The table lists the Fermi velocity and mean nearest-neighbour distance of 6 crystals of two elements, calculated with r2SCAN+rVV10 in VASP.

| crystal | mean Fermi velocity (×10⁵ m/s) | mean nearest-neighbour distance (Å) |
|---|---|---|
| YCd (CsCl type) | 4.265 | 3.222 |
| NbSe2 (R-3m) | 4.358 | 2.603 |
| PdSe (P4_2/mmc) | 2.416 | 2.441 |
| FeNi (WC type) | 3.797 | 2.488 |
| SiSn (I-4m2) | 12.975 | 2.768 |
| Ni3Si (Cu3Au type) | 1.567 | 2.446 |

On the whole, entries whose mean nearest-neighbour distance is larger also show a higher Fermi velocity. Despite a mean nearest-neighbour distance of 3.222 Å, larger than the 2.603 Å of NbSe2, YCd has a Fermi velocity of 4.265 ×10⁵ m/s, which is lower than the 4.358 ×10⁵ m/s of NbSe2. The highest Fermi velocity in the table belongs to SiSn (12.975 ×10⁵ m/s), the lowest to Ni3Si (1.567 ×10⁵ m/s).